Using SIESTA 5.4.2 at the WC level, the density and band gap were obtained for 13 crystals that contain phosphorus. They are listed below. Unlike the other columns, the mean atomic mass comes directly from the formula.

```
crystal      structure  mean atomic mass (u)  density (g/cm³)  band gap (eV)
VPO5              C2/c                 23.13              3.4            1.3
In4SbP2N           R3m                 82.12              5.4            0.0
AlInP2          Pmn2_1                 50.94              3.7            1.3
AlGa2As2P         P3m1                 57.87              4.3            1.0
Na2PIO8             P3                 27.65              1.6            0.0
Al2SbP            P3m1                 51.67              3.4            0.3
TaPO5             C2/c                 41.70              5.5            3.6
Ga2In2AsP3        Pmm2                 67.12              4.7            0.6
AlGaIn2P4           Pm                 56.28              4.0            1.2
Al4Sb2AsP        P-42m                 57.17              3.7            0.6
Ga3As2P         Pmn2_1                 65.00              4.9            0.7
Ga2In3As3P2        R3m                 77.06              5.0            0.0
GaIn2SbP2         P3m1                 80.51              5.0            0.0
```

Of all the entries, TaPO5 has the highest density, at 5.5 g/cm³. The lowest is that of Na2PIO8, at 1.6 g/cm³. Crystals with a higher density mostly have a higher mean atomic mass as well. Compare TaPO5 with AlGa2As2P: the density is 5.5 g/cm³ and 4.3 g/cm³ respectively, so TaPO5 has the higher density, yet its mean atomic mass is lower (41.70 u against 57.87 u). Density is mass per volume, and here the volume decides it: 22.34 Å³ per atom in AlGa2As2P against 12.69 Å³ in TaPO5. Hence AlGa2As2P is less dense despite its heavier atoms. With almost equal densities, 5.4 g/cm³ for In4SbP2N and 5.5 g/cm³ for TaPO5, the two still differ clearly in mean atomic mass (82.12 u, 41.70 u). Not every crystal here need be one that can be made, since some exist only on paper, and the calculations do not settle this.